Results for crystals of space group I4_1/amd: volume per atom and density of states near the Fermi level

The table below contains 15 crystals of space group I4_1/amd, together with their volume per atom and density of states near the Fermi level as calculated in VASP 6.6.1 with PBEsol. The mean atomic mass follows from the chemical formula alone and is not a result of the calculations.

```json
[
  {"crystal": "LiFeO2", "volume per atom (Å³)": 8.06, "DOS within 0.2 eV of the Fermi level (states/eV per atom)": 0.637, "mean atomic mass (u)": 24},
  {"crystal": "Al2Ni", "volume per atom (Å³)": 13.90, "DOS within 0.2 eV of the Fermi level (states/eV per atom)": 0.409, "mean atomic mass (u)": 38},
  {"crystal": "Al2Cu", "volume per atom (Å³)": 14.78, "DOS within 0.2 eV of the Fermi level (states/eV per atom)": 0.332, "mean atomic mass (u)": 39},
  {"crystal": "RhO2", "volume per atom (Å³)": 11.69, "DOS within 0.2 eV of the Fermi level (states/eV per atom)": 0.734, "mean atomic mass (u)": 45},
  {"crystal": "BiO2", "volume per atom (Å³)": 17.56, "DOS within 0.2 eV of the Fermi level (states/eV per atom)": 0.251, "mean atomic mass (u)": 80},
  {"crystal": "Al2Ir", "volume per atom (Å³)": 15.43, "DOS within 0.2 eV of the Fermi level (states/eV per atom)": 0.393, "mean atomic mass (u)": 82},
  {"crystal": "Sn2C", "volume per atom (Å³)": 17.72, "DOS within 0.2 eV of the Fermi level (states/eV per atom)": 0.319, "mean atomic mass (u)": 83},
  {"crystal": "Rb", "volume per atom (Å³)": 90.34, "DOS within 0.2 eV of the Fermi level (states/eV per atom)": 0.882, "mean atomic mass (u)": 85},
  {"crystal": "NbIn", "volume per atom (Å³)": 19.09, "DOS within 0.2 eV of the Fermi level (states/eV per atom)": 0.608, "mean atomic mass (u)": 104},
  {"crystal": "Cd2AgSn2", "volume per atom (Å³)": 23.99, "DOS within 0.2 eV of the Fermi level (states/eV per atom)": 0.393, "mean atomic mass (u)": 114},
  {"crystal": "In", "volume per atom (Å³)": 26.55, "DOS within 0.2 eV of the Fermi level (states/eV per atom)": 0.533, "mean atomic mass (u)": 115},
  {"crystal": "Sb", "volume per atom (Å³)": 28.23, "DOS within 0.2 eV of the Fermi level (states/eV per atom)": 0.531, "mean atomic mass (u)": 122},
  {"crystal": "Ta2N", "volume per atom (Å³)": 12.98, "DOS within 0.2 eV of the Fermi level (states/eV per atom)": 0.392, "mean atomic mass (u)": 125},
  {"crystal": "Pb", "volume per atom (Å³)": 31.11, "DOS within 0.2 eV of the Fermi level (states/eV per atom)": 0.581, "mean atomic mass (u)": 207},
  {"crystal": "Bi", "volume per atom (Å³)": 32.37, "DOS within 0.2 eV of the Fermi level (states/eV per atom)": 0.526, "mean atomic mass (u)": 209}
]
```

As a general tendency, the volume per atom is larger where the mean atomic mass is higher. The tendency does not hold for every pair. For Ta2N, the mean atomic mass is higher than for Sn2C (125 u and 83 u), but the volume per atom is smaller (12.98 Å³ and 17.72 Å³). Among these crystals, the volume per atom of Rb is the largest, at 90.34 Å³. That of LiFeO2 is the smallest, at 8.06 Å³.